For 10 crystals of space group R3m, the densities of states near the Fermi level were calculated with r2SCAN in VASP 6.6.1. The results are given below. The crystal structures were relaxed with PBE+D3(BJ) before these calculations. Mean atomic masses are taken from the chemical formulas, not from the calculations.

\begin{tabular}{lrr}
\hline
crystal & DOS within 0.2 eV of the Fermi level (states/eV per atom) & mean atomic mass (u) \\
\hline
GaInO2 & 0.106 & 54 \\
Ga2B3AsN4 & 0.127 & 30 \\
SnSeS & 0.278 & 77 \\
InGeSbSe4 & 0.326 & 89 \\
CdGeS3 & 0.389 & 56 \\
ScNbPS2 & 0.434 & 47 \\
ReWSe2S2 & 0.522 & 99 \\
SnBi2P2I2 & 0.555 & 122 \\
NbReSe2S2 & 0.561 & 84 \\
NbSbI & 0.960 & 114 \\
\hline
\end{tabular}

Across the table, NbSbI is at the top end of the density of states near the Fermi level range with 0.960 states/eV per atom, and GaInO2 is at the bottom end with 0.106 states/eV per atom. Ranked by mean atomic mass, the crystals largely follow the same ranking in density of states near the Fermi level, but the match is not exact. Compare SnSeS and ScNbPS2: the mean atomic mass is 77 u for SnSeS and 47 u for ScNbPS2, so SnSeS has the higher mean atomic mass. Its density of states near the Fermi level is nevertheless lower, at 0.278 states/eV per atom against 0.434 states/eV per atom. A mean density of states near the Fermi level of 0.652 states/eV per atom is found for the 3 crystals that contain niobium. The other crystals average 0.329 states/eV per atom.